A comparison of density of states near the Fermi level, volume per atom and band gap among crystals that contain caesium

The density of states near the Fermi level, volume per atom and band gap shown below for 10 crystals that contain caesium were calculated with PBEsol, with every run done in GPAW.

```
crystal             structure  DOS within 0.2 eV of the Fermi level (states/eV per atom)  volume per atom (Å³)  band gap (eV)
CsInCl3      cubic perovskite                                                        0.2                 30.72          0.000
Cs2SiSnO4               P-3m1                                                        0.4                 16.33          0.000
CsBi                   P4/mmm                                                        0.4                 37.99          0.000
Cs3Bi2                   C2/c                                                        1.2                 49.61          0.000
Cs2TlAgCl6             P4/mmm                                                        0.1                 28.96          0.000
CsZn4Sb2As             P4/mmm                                                        0.1                 25.41          0.000
Cs2Zn3GeAs4              C222                                                        0.1                 25.23          0.000
CsAlTeS                  Pmm2                                                        0.1                 34.86          0.000
CsTiF3       cubic perovskite                                                        0.7                 15.57          0.000
CsHfF3       cubic perovskite                                                        0.8                 17.01          0.000
```

The volume per atom and the density of states near the Fermi level appear to vary independently here. At the two ends of the volume per atom range stand Cs3Bi2, at the top with 49.61 Å³, and CsTiF3, at the bottom with 15.57 Å³. It should be kept in mind that such calculations cannot tell us whether every one of these crystals can actually be made. Some are known only on paper.